The table below lists the formation energy and volume per atom of 9 crystals of space group P2_13, all calculated with r2SCAN in VASP 6.6.1.

| crystal | formation energy (eV/atom) | volume per atom (Å³) |
|---|---|---|
| HfWO4 | -2.308 | 10.2 |
| BaPtSi | -1.083 | 24.8 |
| BaPtSn | -0.968 | 30.4 |
| MgPt | -0.766 | 16.0 |
| AlNi | -0.657 | 12.0 |
| RhSbSe | -0.643 | 20.1 |
| PtSbAs | -0.559 | 20.4 |
| RhGe | -0.495 | 14.8 |
| RhSn | -0.455 | 17.2 |

The largest volume per atom in the table belongs to BaPtSn (30.4 Å³), and the smallest to HfWO4 (10.2 Å³). For these crystals, the formation energy and the volume per atom appear to vary independently of one another. The mean volume per atom is 22.9 Å³ among the 4 crystals that contain platinum and 14.9 Å³ among the remaining ones.